# Sheets that contain tellurium compared by electron affinity, minimum direct gap and ionisation energy

For 6 sheets that contain tellurium, the electron affinity, minimum direct gap and ionisation energy given here were calculated with rSCAN, using VASP 6.6.1. The calculations start from structures that had already been relaxed at the PBE+D3(BJ) level.

```
crystal                        form  electron affinity (eV)  minimum direct gap (eV)  ionisation energy (eV)
Bi4Te2Se3S                 2 layers                    4.86                     0.63                     5.5
Bi2Te2Se       parallel, Te over Te                    4.46                     1.08                     5.4
Bi2Te3      turned 180°, Te over Te                    4.28                     1.20                     5.4
BiSbTe2Se              single layer                    4.32                     1.29                     5.3
CuTeBr                 single layer                    4.38                     0.92                     5.2
Sb2Te3                     2 layers                    4.22                     0.51                     4.7
```

The ionisation energy and the electron affinity tend to increase together: where the ionisation energy is higher, the electron affinity is mostly larger too. One departure from this pattern concerns Bi2Te3 and CuTeBr. The ionisation energy of Bi2Te3 is higher (5.4 eV against 5.2 eV), while its electron affinity is smaller (4.28 eV against 4.38 eV). The highest ionisation energy in the table belongs to Bi4Te2Se3S (5.5 eV), the lowest to Sb2Te3 (4.7 eV).